## Debye temperature and elastic constant C44 of crystals with the rock-salt structure

We ran LDA calculations in GPAW 26.7.0 for 12 crystals with the rock-salt structure, and the table gives their Debye temperature and elastic constant C44.

| crystal | elastic Debye temperature (K) | C44 (GPa) |
|---|---|---|
| GaN | 775.29 | 223.9 |
| VC | 994.96 | 200.1 |
| HfC | 555.93 | 178.1 |
| InN | 511.26 | 130.7 |
| CaO | 689.61 | 79.3 |
| CrN | 704.86 | 78.0 |
| MgSe | 402.32 | 45.7 |
| TiB | 663.54 | 45.4 |
| GeSe | 350.97 | 33.2 |
| NaF | 511.35 | 28.1 |
| ZnTe | 239.83 | 22.6 |
| SnSe | 261.47 | 19.8 |

No crystal here exceeds the Debye temperature of VC, which is 994.96 K, and none falls below that of ZnTe, which is 239.83 K. In most pairs, the crystal with the higher Debye temperature also has the higher elastic constant C44. An exception appears with CrN (Debye temperature 704.86 K, elastic constant C44 78.0 GPa) and HfC (Debye temperature 555.93 K, elastic constant C44 178.1 GPa): the crystal with the higher Debye temperature, CrN, has the lower elastic constant C44. A close match in Debye temperature does not mean a close elastic constant C44: InN (511.26 K, 130.7 GPa) and NaF (511.35 K, 28.1 GPa) show this.